Using VASP with TASK, we calculated the electron affinity, ionisation energy and minimum direct gap of 11 films that contain magnesium. The table summarises these values. The crystal structures were not relaxed with the same method. That step had already been done with HSE06.

| crystal | crystal structure | film | electron affinity (eV) | ionisation energy (eV) | minimum direct gap (eV) |
|---|---|---|---|---|---|
| Mg2CdSe3(010) | Cc | 6.3 Å | 2.43 | 6.2 | 3.84 |
| BaMg2As2(11-20) | P-3m1 | 13.4 Å | 1.61 | 4.1 | 2.59 |
| MgSnPbSe3(11-20) | P3m1 | 6.2 Å | 3.29 | 4.5 | 1.31 |
| MgZn2P2(11-20) | P-3m1 | 5.9 Å | 3.40 | 5.0 | 1.90 |
| Mg3N2(10-10) | P6_3/mmc | 9.0 Å | 1.39 | 2.8 | 1.38 |
| MgNiO3(0001) | R-3 | 13.5 Å | 5.44 | 6.7 | 1.29 |
| MgS(11-20) | wurtzite | 14.1 Å | 1.00 | 6.9 | 5.89 |
| MgGeO3(10-11) | R-3 | 4.1 Å | 0.51 | 5.3 | 5.07 |
| Sr2MgSb2(010) | Cmc2_1 | 8.8 Å | 1.05 | 3.0 | 1.91 |
| MgSn2Pb2Se5(010) | Imm2 | 12.0 Å | 2.68 | 4.2 | 1.85 |
| SrMg2As2(11-20) | P-3m1 | 17.6 Å | 1.68 | 4.3 | 2.76 |

There is a general tendency for the minimum direct gap to be smaller in crystals whose electron affinity is larger. An exception appears with Mg2CdSe3(010) and Mg3N2(10-10). The minimum direct gap of Mg2CdSe3(010) is larger (3.84 eV, against 1.38 eV for Mg3N2(10-10)), even though Mg2CdSe3(010) has the larger electron affinity (2.43 eV, against 1.39 eV). MgNiO3(0001) has the largest electron affinity of the table, 5.44 eV. At the other end is MgGeO3(10-11), with 0.51 eV.